Below are 8 crystals of space group P-4m2 with their mean nearest-neighbour distance and estimated Vickers hardness, all computed with PET-OMat-S+D3(BJ) using UPET.

```
crystal     mean nearest-neighbour distance (Å)  estimated Vickers hardness (GPa)
AlGaIn2Sb4                               2.7153                                 3
Ga3InSb4                                 2.6841                                 4
AlGaIn2As4                               2.5177                                 4
AlInAs2                                  2.5121                                 5
Ga3InAs4                                 2.4912                                 5
AlInP2                                   2.4156                                 6
AlGaIn2P4                                2.4184                                 6
Ga3InP4                                  2.3878                                 6
```

Of all entries, AlGaIn2Sb4 reaches the largest mean nearest-neighbour distance, 2.7153 Å, while Ga3InP4 has the smallest mean nearest-neighbour distance, 2.3878 Å. In this table, a higher estimated Vickers hardness usually comes with a smaller mean nearest-neighbour distance. In the series Ga3InP4 2.3878 Å, Ga3InAs4 2.4912 Å, Ga3InSb4 2.6841 Å, where one element moves down its group, the mean nearest-neighbour distance rises at each step.